Worked example: surface energy and mean nearest-neighbour distance of films that contain zinc

The table below lists the surface energy and mean nearest-neighbour distance of 11 films that contain zinc, all calculated with Stillinger-Weber in LAMMPS 22 Jul 2025.

| crystal | crystal structure | film | surface energy (J/m²) | mean nearest-neighbour distance (Å) |
|---|---|---|---|---|
| Zn5SeS4(11-20) | R3m | 7.8 Å | 1.126 | 2.353 |
| Zn3Se2S(100) | Cmc2_1 | 11.7 Å | 0.975 | 2.392 |
| Zn6Se5S(010) | Cm | 12.1 Å | 0.962 | 2.414 |
| ZnSe(110) | zinc blende | 16.2 Å | 0.950 | 2.455 |
| Zn2CdSeS2(11-20) | P3m1 | 7.9 Å | 0.942 | 2.398 |
| Zn3Te2S(010) | Cm | 6.3 Å | 0.840 | 2.472 |
| ZnCdSe2(11-20) | P3m1 | 10.5 Å | 0.827 | 2.493 |
| ZnTe(110) | zinc blende | 10.9 Å | 0.720 | 2.642 |
| Zn5HgTe6(010) | Cm | 19.5 Å | 0.704 | 2.653 |
| ZnCd2Hg3Te3S3(010) | Cm | 13.0 Å | 0.580 | 2.532 |
| ZnCdHg4Se6(010) | Cm | 19.2 Å | 0.541 | 2.557 |

At one end of the range of surface energies stands Zn5SeS4(11-20), with 1.126 J/m². At the other end is ZnCdHg4Se6(010), with 0.541 J/m². As a general tendency, where the surface energy is higher, the mean nearest-neighbour distance is smaller. This does not hold for every pair. Although the surface energy of ZnTe(110) (0.720 J/m²) is higher than that of ZnCd2Hg3Te3S3(010) (0.580 J/m²), the mean nearest-neighbour distance of ZnTe(110) is larger: 2.642 Å against 2.532 Å. Likewise, Zn5HgTe6(010) has a higher surface energy than ZnCdHg4Se6(010) (0.704 J/m² and 0.541 J/m² respectively), while its mean nearest-neighbour distance is larger (2.653 Å and 2.557 Å). Splitting the table, the mean surface energy is 0.608 J/m² for the 3 crystals that contain mercury and 0.918 J/m² for the remaining ones.